# Crystals that contain ruthenium: mean nearest-neighbour distance, formation energy and density

The following mean nearest-neighbour distance, formation energy and density values were obtained from UPET calculations with PET-OMat-S. The set comprised 10 crystals that contain ruthenium.

| crystal | structure | mean nearest-neighbour distance (Å) | formation energy (eV/atom) | density (g/cm³) |
|---|---|---|---|---|
| Co3Ru4 | R-3m | 2.58 | 0.1935 | 10.89 |
| PdRuGe | half-Heusler | 2.51 | −0.1343 | 9.53 |
| NiRuGe2 | Pmc2_1 | 2.41 | −0.2621 | 8.83 |
| Co2RhRu | C2/m | 2.57 | 0.1389 | 10.68 |
| Al2Ru | Pnma | 2.58 | −0.6106 | 6.07 |
| TiRuSi | Pnma | 2.50 | −0.8121 | 6.73 |
| NbRuGe2 | I-4m2 | 2.63 | −0.0903 | 8.88 |
| Al5Ni2CuRu2 | P2/m | 2.53 | −0.6150 | 6.67 |
| Co2RuMo3Si3 | P3m1 | 2.40 | −0.0696 | 7.24 |
| RuMoCN | P-6m2 | 2.15 | 0.2389 | 9.13 |

The upper end of the formation energy range was 0.2389 eV/atom, for RuMoCN. The lower end was −0.8121 eV/atom, for TiRuSi. As a rule, where the formation energy was higher, the density was higher too. The trend did not hold for Al2Ru compared with TiRuSi. Although Al2Ru had the higher formation energy (−0.6106 eV/atom versus −0.8121 eV/atom), its density (6.07 g/cm³) was lower than that of TiRuSi (6.73 g/cm³). The tendency likewise did not hold for Co2RuMo3Si3 and PdRuGe. The formation energy of Co2RuMo3Si3 was higher at −0.0696 eV/atom, compared with −0.1343 eV/atom for PdRuGe, while its density was lower, at 7.24 g/cm³ compared with 9.53 g/cm³.